Calculations with SCAN+rVV10 in VASP 6.6.1 give the net spin moments per atom of the 13 crystals that contain oxygen shown in the table. Structural relaxation was carried out separately, with r2SCAN, prior to these calculations. The mean atomic mass is not a result of the calculations. It follows directly from the chemical formula.

```
crystal                   mean atomic mass (u)  net moment per atom (μB)
La2MoO2 (I4/mmm)                            81                     0.885
Lu2WMoO8 (Immm)                             63                     0.167
LuMoO4 (Cmmm)                               56                     0.167
Ba6Ni5O15 (R32)                             52                     0.077
Mo3PbO8 (Immm)                              52                     0.333
BaVO3 (cubic perovskite)                    47                     0.200
Sr3Mn2O5 (Immm)                             45                     0.681
ZnGa2In2CuO8 (Pm)                           45                     0.072
Ba2SrV3O9 (P-3m1)                           44                     0.200
MoO2 (rutile)                               43                     0.667
NiCuO2 (R-3m)                               39                     0.250
AlNi2Cu3O6 (C2/m)                           36                     0.167
V2O3 (R-3c)                                 30                     0.800
```

Knowing the net spin moment per atom of a crystal in this table says little about its mean atomic mass. The net spin moment per atom is largest for La2MoO2 and smallest for ZnGa2In2CuO8, at 0.885 μB and 0.072 μB respectively.